### Calculated volume per atom, maximum atomic spin moment and band gap of crystals that contain sodium

The table below holds 6 crystals that contain sodium. Its columns give the volume per atom, maximum atomic spin moment and band gap. The values come from calculations with r2SCAN in the unnamed code.

| crystal | structure | volume per atom (Å³) | max. spin moment of an atom (μB) | band gap (eV) |
|---|---|---|---|---|
| Na2OsBr6 | Fm-3m | 29.38 | 1.236 | 0.000 |
| NaEuInHg | P4/nmm | 27.39 | 6.860 | 0.000 |
| NaGdInHg | P4/nmm | 25.30 | 7.155 | 0.000 |
| NaCrSe2 | R-3m | 20.72 | 2.973 | 1.077 |
| NaCrS2 | R-3m | 17.86 | 2.818 | 1.765 |
| NaNdO2 | I4_1/amd | 15.08 | 2.919 | 1.973 |

The band gap and the volume per atom tend to move in opposite directions. A larger band gap mostly comes with a smaller volume per atom.